The following table gathers calculated values of the density, effective hole mass, volume per atom and band gap for 7 crystals that contain cadmium. All of them come from OFR2 calculations carried out in VASP.

```
crystal      structure  density (g/cm³)  hole mass (mₑ)  volume per atom (Å³)  band gap (eV)
ScCdPS             R3m              3.6           1.807                 25.17            2.0
Mg2Zn2CdS5       I-4m2              3.5           0.600                 21.50            2.3
Cd6SeS5           P3m1              5.0           0.393                 25.47            0.9
AlCd2AgSe4       I-42m              5.4           0.372                 26.13            1.0
Mg2Zn2CdTe5      I-4m2              5.0           0.335                 31.02            1.7
MgCd2HgSe4       I-42m              5.7           0.240                 27.77            0.9
CdSe          wurtzite              5.6           0.230                 28.26            0.8
```

The effective hole mass spans a range from 0.230 mₑ for CdSe to 1.807 mₑ for ScCdPS. Crystals with a higher density mostly show a smaller effective hole mass, even if a few do not follow this pattern. A counterexample is provided by ScCdPS and Mg2Zn2CdS5. With a density of 3.6 g/cm³, ScCdPS lies above Mg2Zn2CdS5 at 3.5 g/cm³, but its effective hole mass, at 1.807 mₑ, is larger than the 0.600 mₑ found for Mg2Zn2CdS5. The 3 crystals that contain sulfur have a mean effective hole mass of 0.933 mₑ, the others one of 0.294 mₑ.